**The outward shift of the neighbours, maximum shift of a host atom and density of states near the Fermi level of point defects in crystals that contain silicon, as calculated**

For 9 point defects in crystals that contain silicon, I calculated the outward shift of the neighbours, maximum shift of a host atom and density of states near the Fermi level with PBEsol in GPAW, and the results are in the table below.

\begin{tabular}{lrrrrr}
\hline
crystal & crystal structure & defect & mean outward shift of neighbours (Å) & max. shift of a host atom (Å) & DOS within 0.4 eV of the Fermi level (states/eV per atom) \\
\hline
Si2GeC & P3m1 & C-on-Ge antisite (site 1 of 2), cell of 32 atoms & -0.379 & 0.95 & 0.195 \\
Si4GeC3 & Amm2 & Ge-on-C antisite (site 2 of 2), cell of 32 atoms & 0.322 & 0.33 & 0.138 \\
TiWSi4 & F222 & W vacancy, cell of 35 atoms & -0.068 & 0.19 & 0.345 \\
ZrTi3Si8 & C222 & Si-on-Ti antisite (site 1 of 2), cell of 24 atoms & 0.083 & 0.17 & 0.392 \\
WSi2 & I4/mmm & Si vacancy, −3.6\% biaxial strain in the (001) plane, cell of 26 atoms & -0.029 & 0.14 & 0.302 \\
RuSi & CsCl type & Si vacancy, cell of 31 atoms & 0.051 & 0.08 & 0.281 \\
TaWSi4 & Cmmm & W vacancy, cell of 35 atoms & -0.059 & 0.08 & 0.337 \\
ZrCuSiP & P4/nmm & Si vacancy, cell of 31 atoms & 0.004 & 0.05 & 0.224 \\
Si2Ge3Sn & P3m1 & Si-on-Ge antisite (next to 1 Si and 3 Sn), cell of 24 atoms & -0.032 & 0.04 & 0.083 \\
\hline
\end{tabular}

Between the maximum shift of a host atom and the outward shift of the neighbours there is no clear connection in these results. Of all the crystals here, the Ge-on-C antisite in Si4GeC3 has the largest outward shift of the neighbours (0.322 Å) and the C-on-Ge antisite in Si2GeC the smallest (-0.379 Å).